**Films that contain silicon and their calculated density of states near the Fermi level and work function**

Listed below are density of states near the Fermi level and work function for 8 films that contain silicon. None of the values is measured, since all come from r2SCAN calculations in the unnamed code. The geometries used here come from an earlier relaxation with PBE.

```
crystal            crystal structure    film  DOS within 0.2 eV of the Fermi level (states/eV per atom)  work function (eV)
Ti3Co2NiSi3(110)                Amm2   7.0 Å                                                      0.784               4.182
Zr3VRu3Si2(10-10)              P-62m  11.5 Å                                                      0.777               3.440
TiReSi(10-10)                  P-62m   7.9 Å                                                      0.741               4.571
Ba3Al2Si2(010)                  Immm  12.8 Å                                                      0.574               3.169
WSiGe(010)                      Pmmn  16.1 Å                                                      0.442               4.596
NiPdSi(10-10)                  P-62m   5.3 Å                                                      0.384               4.701
Pd2SiGe(001)                    P2_1  16.1 Å                                                      0.323               4.716
Si5C3(11-20)                     R3m   7.9 Å                                                      0.262               4.833
```

In most cases, a higher density of states near the Fermi level goes with a smaller work function. A counterexample is found in Ti3Co2NiSi3(110) and Ba3Al2Si2(010). With 0.784 states/eV per atom against 0.574 states/eV per atom, Ti3Co2NiSi3(110) has the higher density of states near the Fermi level. With 4.182 eV against 3.169 eV, its work function is still larger than that of Ba3Al2Si2(010). At 0.784 states/eV per atom, the density of states near the Fermi level of Ti3Co2NiSi3(110) is the highest in the set. At 0.262 states/eV per atom, that of Si5C3(11-20) is the lowest.